Crystals of space group I-42d compared by band gap, longitudinal speed of sound, lattice parameter a and elastic constant C12

For 10 crystals of space group I-42d, the band gap, longitudinal speed of sound, lattice parameter a and elastic constant C12 were computed at the PBE level with VASP. The table gives the results.

| crystal | band gap (eV) | longitudinal speed of sound (km/s) | a (Å) | C12 (GPa) |
|---|---|---|---|---|
| LiInSe2 | 1.571 | 3.38 | 6.040 | 22.9 |
| GeSiC2 | 1.546 | 9.50 | 4.492 | 113.5 |
| CdZnS2 | 1.415 | 4.61 | 5.710 | 52.0 |
| LiInTe2 | 1.386 | 2.87 | 6.525 | 17.4 |
| MgHfAs2 | 1.212 | 3.65 | 6.106 | 45.6 |
| BeSiAs2 | 1.054 | 6.19 | 5.371 | 48.1 |
| MgSnN2 | 0.975 | 6.36 | 4.874 | 95.1 |
| BeGeAs2 | 0.624 | 5.41 | 5.447 | 45.0 |
| CoCl2 | 0.337 | 2.30 | 5.807 | 0.7 |
| ZnGeAs2 | 0.000 | 4.62 | 5.754 | 42.0 |

As the longitudinal speed of sound grows, the lattice parameter a tends to fall, though not in every case. MgHfAs2 and CoCl2 go against this tendency. MgHfAs2 has the higher longitudinal speed of sound (3.65 km/s against 2.30 km/s), yet its lattice parameter a, 6.106 Å, is larger than that of CoCl2, 5.807 Å.